For 6 crystals of space group I-4m2 that contain tin, the following table gives the mean nearest-neighbour distance, formation energy, band gap and density. These values come from calculations with LDA, carried out in SIESTA.

| crystal | mean nearest-neighbour distance (Å) | formation energy (eV/atom) | band gap (eV) | density (g/cm³) |
|---|---|---|---|---|
| Ge2Sn3C | 2.450 | 0.49 | 0.000 | 6.0 |
| Si2Ge3Sn | 2.444 | 0.06 | 0.250 | 4.7 |
| Ni4CuAgSnSb | 2.546 | -0.04 | 0.000 | 10.1 |
| SnBiSbTe4 | 3.074 | -0.06 | 0.000 | 6.8 |
| ScSnSe2I | 2.718 | -0.99 | 0.517 | 4.7 |
| HfSi2SnO8 | 1.703 | -3.10 | 2.757 | 6.3 |

On the whole, the band gap and the formation energy move in opposite directions: where the band gap is larger, the formation energy is mostly lower, with some exceptions. Compare Si2Ge3Sn with SnBiSbTe4: Si2Ge3Sn has the larger band gap, 0.250 eV against 0.000 eV, while its formation energy of 0.06 eV/atom is higher than the -0.06 eV/atom of SnBiSbTe4.

When band gaps are calculated with LDA, they are usually smaller than the measured gaps. These calculations cannot tell us whether each of the crystals can be made, and some of them have so far existed only on paper.